**Computed change in volume per atom and substitution energy for tantalum-doped crystals that contain titanium**

Here are change in volume per atom and substitution energy of 8 tantalum-doped crystals that contain titanium. Every number comes from a PBE calculation in the unnamed plane-wave code.

```
crystal	crystal structure	defect	change in volume (%)	substitution energy (eV)
HfTi3	P4/mmm	Ta-doped, cell of 32 atoms	-0.731	0.08
Ti	hcp	Ta-doped, cell of 36 atoms	0.186	0.35
TiSi	Cmmm	Ta-doped, cell of 32 atoms	0.561	0.61
TiAl3	I4/mmm	Ta-doped, cell of 32 atoms	0.087	0.61
HfTiSi4	Amm2	Ta-doped, cell of 54 atoms	-0.557	0.81
TiSe2O6	P2_1/c	Ta-doped, cell of 36 atoms	1.655	0.88
TiAl2CoPt2	Amm2	Ta-doped, cell of 36 atoms	0.541	0.95
ZrTi2Pb3O9	Cmm2	Ta-doped, cell of 30 atoms	-1.852	1.26
```

Of all entries, Ta-doped ZrTi2Pb3O9 has the highest substitution energy, at 1.26 eV. Ta-doped HfTi3 has the lowest, at 0.08 eV. I see no consistent connection between change in volume per atom and substitution energy in these data.

The energies are for neutral defects, and atoms added or removed are exchanged with the pure elements.